Calculations with MACE-MPA-0+D3(BJ) in MACE 0.3.16 were performed for 15 crystals of four elements, and the resulting density, elastic constant C44 and shear modulus are collected in the table below. The mean atomic mass in the table is not a result of the calculations but follows from the formula.

| crystal | structure | density (g/cm³) | mean atomic mass (u) | C44 (GPa) | shear modulus (GPa) |
|---|---|---|---|---|---|
| CaMgPI | R3m | 3.592 | 55.56 | 14.49 | 21.9 |
| NaTiCuN2 | P-4m2 | 3.901 | 32.48 | 6.80 | 26.2 |
| CsPbBr2Cl | P4/mmm | 4.430 | 107.07 | 5.70 | 9.2 |
| Al2CuAgSe4 | I-4 | 4.921 | 67.66 | 24.77 | 18.3 |
| Sc2GaInO6 | P-6m2 | 5.046 | 37.04 | 80.31 | 62.8 |
| ScAlIn2O6 | P-6m2 | 5.478 | 39.76 | 82.10 | 69.6 |
| Na2TaNbO6 | P4/mmm | 5.493 | 41.58 | 71.32 | 100.9 |
| Ba2ZrTiO6 | Fm-3m | 6.064 | 50.97 | 94.28 | 94.2 |
| LaIn2AsO6 | P-3m1 | 6.086 | 53.95 | 51.05 | 41.5 |
| ScSb3Te5S | R3m | 6.152 | 108.03 | 24.27 | 19.7 |
| ScGaIn2O6 | R3 | 6.164 | 44.03 | 67.76 | 69.8 |
| Zr2HfSiO8 | I-4 | 6.597 | 43.08 | 4.93 | 32.1 |
| Ba2TaGaN4 | P4mm | 7.386 | 72.67 | 34.28 | 40.0 |
| Hf2BrN2Cl | R3m | 7.928 | 83.39 | 11.96 | 24.7 |
| GePbCO | P3m1 | 8.118 | 76.96 | 11.29 | 27.3 |

In this set, the elastic constant C44 is highest for Ba2ZrTiO6 and lowest for Zr2HfSiO8, with values of 94.28 GPa and 4.93 GPa. A higher elastic constant C44 tends to go with a higher shear modulus in this table. Al2CuAgSe4 and Zr2HfSiO8 run against this tendency. Although Al2CuAgSe4 has the higher elastic constant C44 (24.77 GPa, compared with 4.93 GPa for Zr2HfSiO8), its shear modulus of 18.3 GPa is lower than the 32.1 GPa of Zr2HfSiO8. The 4 crystals that contain indium have a mean elastic constant C44 of 70.31 GPa, the others one of 27.64 GPa.